Films with (11-20) faces: minimum direct gap and electron affinity

The following table gives calculated values of minimum direct gap and electron affinity for 18 films with (11-20) faces. All calculations used LDA and were run in GPAW. The geometries used here come from an earlier relaxation with PBEsol.

| crystal | crystal structure | film | minimum direct gap (eV) | electron affinity (eV) |
|---|---|---|---|---|
| Na2HCl(11-20) | – | 7 Å, Cl at the surface | 3.243 | 1.8 |
| Na3I2Br(11-20) | P-6m2 | 8.6 Å | 3.435 | 3.0 |
| Al3B5Sb2N10(11-20) | – | 7 Å, Sb at the surface | 1.889 | 3.1 |
| Zn2TeSe(11-20) | P3m1 | 4.1 Å | 2.881 | 3.1 |
| NaInSe2(11-20) | R-3m | 4.0 Å | 2.198 | 3.6 |
| Ge3Sn(11-20) | P3m1 | 10.4 Å, H-capped | 0.747 | 3.7 |
| GeSn(11-20) | P3m1 | 6.5 Å, H-capped | 0.966 | 3.8 |
| GaAlN2(11-20) | – | 8 Å, Al at the surface | 2.180 | 3.9 |
| HgCdSe2(11-20) | P3m1 | 4.3 Å | 1.837 | 4.0 |
| B4PN3(11-20) | P3m1 | 6.7 Å | 1.068 | 4.0 |
| Mg2BrCl3(11-20) | P-6m2 | 8.6 Å | 2.733 | 4.0 |
| GaN(11-20) | R-3m | 9.4 Å | 0.539 | 4.1 |
| LiInO2(11-20) | R-3m | 7.9 Å | 1.544 | 4.3 |
| MgGeN2(11-20) | P3m1 | 9.6 Å | 0.840 | 4.3 |
| GaInAsN(11-20) | – | 7 Å, As at the surface | 0.484 | 4.6 |
| AlGaAsN(11-20) | P3m1 | 7.1 Å | 0.478 | 4.7 |
| Ga2AsP(11-20) | P3m1 | 5.9 Å | 1.309 | 4.7 |
| Cd3Hg2Ge5N10(11-20) | – | 8 Å, Hg at the surface | 0.447 | 5.4 |

At one end of the minimum direct gap range stands Na3I2Br(11-20) with 3.435 eV. At the other end stands Cd3Hg2Ge5N10(11-20) with 0.447 eV. As a rule, though not without exception, a crystal with a larger electron affinity has a smaller minimum direct gap.

An exception: LiInO2(11-20) has a larger electron affinity than Ge3Sn(11-20) (4.3 eV and 3.7 eV), but the minimum direct gap of LiInO2(11-20), 1.544 eV, is larger than that of Ge3Sn(11-20), 0.747 eV. The 3 crystals that contain sodium have a mean minimum direct gap of 2.959 eV. The others have a mean of 1.329 eV.